For 12 crystals that contain platinum, the net spin moments per atom were calculated with RPBE, using GPAW. The results are given in the table below. Before these calculations, the structures were relaxed with PBE. The mean atomic masses are obtained from the formulas, not from the calculations.

```
crystal	structure	net moment per atom (μB)	mean atomic mass (u)
Fe2NiPt3	P2/m	1.3	125.94
Fe2NiPt	P4/mmm	1.7	91.37
FeCuPt2	P4/mmm	1.0	127.39
Fe3Pt	Cu3Au type	2.1	90.65
FePt	P4/mmm	1.7	125.46
Fe2PtRu	P4/mmm	1.9	101.96
Fe2NiCuPt4	P4/mmm	1.1	126.78
MnFePt2	I-4m2	1.8	125.24
Fe2Co3Pt3	P-4m2	1.5	109.22
Fe4Co3Pt	P4/mmm	2.1	74.41
Fe5Ni3Pt2	R-3m	1.8	84.55
MnCoPd3Pt3	P-4m2	1.0	127.30
```

For FeCuPt2 and FePt, the mean atomic mass is nearly equal (127.39 u and 125.46 u), while the net spin moment per atom differs markedly (1.0 μB and 1.7 μB). The table shows a tendency for the net spin moment per atom to be smaller in crystals whose mean atomic mass is higher. One exception concerns MnFePt2 and Fe2NiPt. The mean atomic mass is higher for MnFePt2 (125.24 u) than for Fe2NiPt (91.37 u), while the net spin moment per atom of MnFePt2, at 1.8 μB, is larger than that of Fe2NiPt, at 1.7 μB.